Computed surface energy and mean nearest-neighbour distance, films that contain oxygen

Entries: 15 films that contain oxygen. Columns: surface energy and mean nearest-neighbour distance, as calculated with SevenNet-0 in SevenNet 0.13.0.

```
crystal        crystal structure    film  surface energy (J/m²)  mean nearest-neighbour distance (Å)
Sr4As2O(100)              I4/mmm   4.8 Å                    0.5                                 2.72
TiVO4(010)                  Cmmm   9.9 Å                    0.5                                 1.89
CuO(101)                P4_2/mmc  10.3 Å                    0.6                                 1.90
TiO2(010)                   Pbca  13.8 Å                    0.8                                 1.88
SiGeO4(010)               P2_1/c   4.3 Å                    0.8                                 1.75
LuVO4(110)              I4_1/amd   7.5 Å                    0.8                                 1.82
La2SO2(11-20)              P-3m1   8.1 Å                    0.8                                 2.43
Hf3O8(010)                  Cmmm  16.8 Å                    0.8                                 2.07
HfTiO4(100)              P-42_1m   9.5 Å                    0.9                                 1.90
Ga3NO3(0001)              P6_3/m   6.2 Å                    0.9                                 1.81
IrO2(100)                 rutile   9.1 Å                    1.1                                 1.95
BeO(11-20)              wurtzite  10.8 Å                    1.3                                 1.61
MgSiO3(001)                 C2/m  16.5 Å                    1.4                                 1.71
Ca2CuO3(100)                Immm   4.8 Å                    1.5                                 2.01
Zr2CO(10-10)                R-3m   4.7 Å                    1.9                                 2.13
```

The mean nearest-neighbour distance ranges from 1.61 Å for BeO(11-20) to 2.72 Å for Sr4As2O(100). Knowing the surface energy of a crystal here says little about its mean nearest-neighbour distance.